### Data set of crystals of space group P-4m2: maximum zone-centre phonon frequency without LO shift and minimum direct gap

The maximum zone-centre phonon frequency without LO shift and minimum direct gap listed here for 6 crystals of space group P-4m2 are calculated values. We obtained them with PBE+D3(BJ) in SIESTA 5.4.2.

| crystal | max. phonon at Γ, no LO shift (cm⁻¹) | minimum direct gap (eV) |
|---|---|---|
| Al2SbP | 397.56 | 0.6 |
| Ga2SbP | 327.20 | 0.2 |
| MgCdTe2 | 271.11 | 1.6 |
| GaBP2 | 690.55 | 0.7 |
| CdZnS2 | 308.36 | 1.6 |
| Zn3HgS4 | 324.53 | 1.3 |

- A nearly equal maximum zone-centre phonon frequency without LO shift does not mean a similar minimum direct gap. Ga2SbP has 327.20 cm⁻¹ and 0.2 eV, Zn3HgS4 has 324.53 cm⁻¹ and 1.3 eV.
- As a rule, the minimum direct gap is smaller where the maximum zone-centre phonon frequency without LO shift is higher. This is a tendency, not a strict law.
- GaBP2 and Ga2SbP are an example where the tendency fails: the maximum zone-centre phonon frequency without LO shift of GaBP2 is higher (690.55 cm⁻¹ against 327.20 cm⁻¹), and still its minimum direct gap, 0.7 eV, is larger than the 0.2 eV found for Ga2SbP.
- Averaging the minimum direct gap over the 3 crystals that contain phosphorus gives 0.5 eV. The same average over the other crystals gives 1.5 eV.